Calculated density and lattice parameter b for crystals of space group C222 that contain oxygen

The table below lists density and lattice parameter b for 9 crystals of space group C222 that contain oxygen, all calculated with PBE in SIESTA 5.4.2. As a rule, PBE gives slightly too large volumes and therefore slightly too low densities.

| crystal | density (g/cm³) | b (Å) |
|---|---|---|
| ZrHf2TiO8 | 6.3 | 10.4791 |
| TiNb2VO8 | 4.6 | 9.7532 |
| TiSi2O6 | 2.3 | 9.4699 |
| Ti2GeO6 | 2.6 | 9.7124 |
| Si2GeO6 | 2.8 | 9.0434 |
| Si2SnO6 | 3.0 | 9.4959 |
| Ti2CO6 | 2.5 | 8.7387 |
| ZrTi2NbO8 | 4.4 | 10.0334 |
| ZrSi2O6 | 2.6 | 9.9570 |

Of all the crystals listed, ZrHf2TiO8 has the highest density (6.3 g/cm³) and TiSi2O6 the lowest (2.3 g/cm³). In most cases a higher density goes along with a larger lattice parameter b. Si2SnO6 and ZrSi2O6 are a case where it does not hold. Si2SnO6 has 3.0 g/cm³ for density and ZrSi2O6 has 2.6 g/cm³, yet the lattice parameter b of Si2SnO6 is smaller, at 9.4959 Å against 9.9570 Å. For density, the mean is 4.4 g/cm³ across the 3 crystals that contain zirconium and 3.0 g/cm³ across the others.